Crystals of three elements: density, mean nearest-neighbour distance and formation energy

We calculated density, mean nearest-neighbour distance and formation energy for 12 crystals of three elements. The method was PW91. The program was SIESTA 5.4.2. The results are listed below. Unlike the other columns, the mean atomic mass needs no calculation. It is fixed by the formula.

```
crystal   structure  density (g/cm³)  mean nearest-neighbour distance (Å)  formation energy (eV/atom)  mean atomic mass (u)
LuPdGe       P6_3mc             10.2                                2.697                      −0.884                   118
TiAl4W         Amm2              6.0                                2.696                      −0.236                    57
ZrMoN2         R-3m              8.0                                2.235                      −1.213                    54
HfNbN          P3m1             10.8                                2.227                      −1.230                    95
Sc5Sb2N7      I-4m2              4.2                                2.158                      −1.079                    40
ScInO3          R32              5.4                                2.122                      −2.681                    42
B7Sb4P3         R3m              4.9                                2.099                       0.165                    47
LuNbO4         P2_1              7.7                                2.028                      −3.249                    55
Nb3WO8         Pmmm              6.9                                2.022                      −2.553                    49
Zn3CdO4        P3m1              5.9                                2.004                      −1.481                    47
TaNbO5       Pmc2_1              4.8                                1.867                      −2.781                    51
B2AsN         P-4m2              4.7                                1.793                      −0.058                    28
```

A higher density tends to go with a higher mean atomic mass. Compare Zn3CdO4 with TaNbO5. The density of Zn3CdO4, 5.9 g/cm³, is higher than the 4.8 g/cm³ of TaNbO5. The mean atomic mass of Zn3CdO4, 47 u, is lower than the 51 u of TaNbO5. This goes against the tendency. Compared with Zn3CdO4, the crystal TaNbO5 has heavier atoms and a lower density. More room per atom explains this. The volumes per atom are 17.4 Å³ for TaNbO5 and 13.2 Å³ for Zn3CdO4. The tendency also fails for ZrMoN2 and TiAl4W. ZrMoN2 has the higher density of the two, with 8.0 g/cm³ compared to 6.0 g/cm³. Its mean atomic mass of 54 u is nevertheless lower than the 57 u of TiAl4W. The larger volume per atom of TiAl4W accounts for its lower density. That volume is 15.8 Å³. The value for ZrMoN2 is 11.2 Å³. This more than offsets the heavier atoms of TiAl4W. The density ranges from 4.2 g/cm³ for Sc5Sb2N7 to 10.8 g/cm³ for HfNbN.

With PW91, calculated volumes are typically a bit above measured ones. The densities are a bit below.